Table of net spin moments per atom for crystals of space group Pmm2 that contain cobalt

The table lists the net spin moments per atom of 12 crystals of space group Pmm2 that contain cobalt, calculated with r2SCAN in the unnamed plane-wave code. Before these calculations, the structures had been relaxed using PBEsol. The mean atomic mass is not a calculated result but follows directly from the formula.

```
crystal,mean atomic mass (u),net moment per atom (μB)
In2Co3Pd3Bi2,114.4,0.31
In2Co3Pd3Sb2,96.9,0.32
In2Co3Pd3Sn2,96.3,0.42
CoNiPd2,82.6,0.86
Co6PdIr,81.5,1.48
Fe2Co3Pt,80.6,1.91
CoNi6Pt,75.8,0.84
MnFe2Co8Pt,69.4,1.94
MnFeCo2Ni4,57.9,1.55
Fe2Co3Ni,57.9,1.92
Ba2VCoO6,48.1,0.32
Ti2Al3Co,39.3,0.21
```

No clear trend links the mean atomic mass to the net spin moment per atom among these crystals. Crystals that contain iron, of which there are 4, have a mean net spin moment per atom of 1.83 μB. The rest average 0.59 μB.